Volume per atom, bulk modulus and density of crystals that contain arsenic

Below are the volume per atom, bulk modulus and density of 10 crystals that contain arsenic. All values come from PET-OMat-S calculations run in UPET 0.3.1.

| crystal | volume per atom (Å³) | bulk modulus (GPa) | density (g/cm³) |
|---|---|---|---|
| BaSrPt2AsP (P-3m1) | 24.50 | 74 | 8.146 |
| Gd2AlCo2As (P4mm) | 19.21 | 54 | 7.696 |
| LiZnFe2As2 (Pmma) | 14.43 | 95 | 6.402 |
| Ga4In4Sb3As3P2 (C2) | 28.14 | 50 | 5.127 |
| ZnSiSbAs (I2_12_12_1) | 25.21 | 56 | 4.778 |
| Al2Ga5InAs8 (Pm) | 24.44 | 59 | 4.743 |
| Al4Ga4AsN7 (Pm) | 12.41 | 150 | 4.681 |
| Al4GaInAs6 (P3m1) | 24.53 | 62 | 4.186 |
| Al2Ga2InAs2P3 (Cm) | 22.94 | 68 | 3.989 |
| Ca6As3BrCl2 (P31m) | 31.08 | 32 | 2.742 |

The volume per atom and the bulk modulus tend to move in opposite directions: a larger volume per atom usually goes with a lower bulk modulus. BaSrPt2AsP departs from this pattern relative to Gd2AlCo2As. Its volume per atom is larger, 24.50 Å³ against 19.21 Å³, while its bulk modulus is higher, 74 GPa against 54 GPa. The bulk modulus is highest for Al4Ga4AsN7 (150 GPa) and lowest for Ca6As3BrCl2 (32 GPa).